## Calculated mean nearest-neighbour distance and transverse speed of sound of crystals that contain platinum

All mean nearest-neighbour distance and transverse speed of sound values in the following table come from EAM calculations in LAMMPS 22 Jul 2025. The table covers 17 crystals that contain platinum.

| crystal | mean nearest-neighbour distance (Å) | transverse speed of sound (km/s) |
|---|---|---|
| Co3Ni4Pt (P2/m) | 2.4793 | 2.489 |
| Fe6Co2Ni3Pt (Pm) | 2.4957 | 2.080 |
| AlCuPt2 (I-4m2) | 2.6974 | 2.058 |
| CoNiPt (P3m1) | 2.5173 | 2.019 |
| CuPt3 (Cu3Au type) | 2.6998 | 1.973 |
| Fe2Ni2PdPt3 (Cmmm) | 2.5976 | 1.912 |
| Cu2AgPt (R-3m) | 2.6375 | 1.834 |
| Fe2NiPt (Pmmm) | 2.4974 | 1.824 |
| NiAgPt2 (R-3m) | 2.5926 | 1.817 |
| FeCoPt (Imm2) | 2.5370 | 1.817 |
| Pd2Pt7 (P-31m) | 2.7526 | 1.811 |
| Ag3Pt (Pmmm) | 2.7921 | 1.771 |
| Cu3AgPt (R3m) | 2.6006 | 1.720 |
| TiPt2 (Cmmm) | 2.7988 | 1.661 |
| Pd7PtMo4 (C2) | 2.7699 | 1.461 |
| AgAu2Pt (P2/m) | 2.7929 | 1.363 |
| ZrPt8 (I4/mmm) | 2.7620 | 1.259 |

- No crystal in the table has a transverse speed of sound above that of Co3Ni4Pt (2.489 km/s) or below that of ZrPt8 (1.259 km/s).
- As a rule, where the transverse speed of sound is higher, the mean nearest-neighbour distance is smaller.
- There are exceptions, such as AlCuPt2 and Fe2NiPt: AlCuPt2 has the higher transverse speed of sound (2.058 km/s against 1.824 km/s), yet its mean nearest-neighbour distance is larger (2.6974 Å against 2.4974 Å).
- I also find an exception in CuPt3 and NiAgPt2. With a higher transverse speed of sound than NiAgPt2 (1.973 km/s versus 1.817 km/s), CuPt3 still has a larger mean nearest-neighbour distance, 2.6998 Å versus 2.5926 Å.
- Among the 4 crystals that contain cobalt, the transverse speed of sound averages 2.101 km/s. The remaining crystals average 1.728 km/s.